The mean nearest-neighbour distance and formation energy of 12 crystals that contain phosphorus were calculated with PBEsol, using VASP 6.6.1, and are collected in the table.

\begin{tabular}{lrrr}
\hline
crystal & structure & mean nearest-neighbour distance (Å) & formation energy (eV/atom) \\
\hline
Sr2AuP & Cmcm & 2.989 & -0.7830 \\
Y2Sc2AlInP6 & P2/m & 2.671 & -1.0041 \\
NaAg4P2 & R-3m & 2.630 & -0.0102 \\
Ga3Bi2P & I-4m2 & 2.575 & -0.0047 \\
InP & zinc blende & 2.546 & -0.2037 \\
NbAs2PI2 & Imm2 & 2.539 & -0.1484 \\
Ga2In4Sb2AsP3 & Cm & 2.515 & -0.1513 \\
Ti2P4Te & P-6m2 & 2.387 & 0.0563 \\
Al2Ga5InP8 & I-4 & 2.369 & -0.4126 \\
Al6GaP7 & I-4m2 & 2.367 & -0.5490 \\
Rh2P & Pnma & 2.285 & -0.6851 \\
Al2Ga3P4N & R3m & 2.222 & -0.3977 \\
\hline
\end{tabular}

The mean nearest-neighbour distance shows no systematic dependence on the formation energy among these crystals. The mean nearest-neighbour distance ranges from 2.222 Å for Al2Ga3P4N to 2.989 Å for Sr2AuP. The calculations say nothing about whether all of these crystals can be made, and some of them exist only on paper.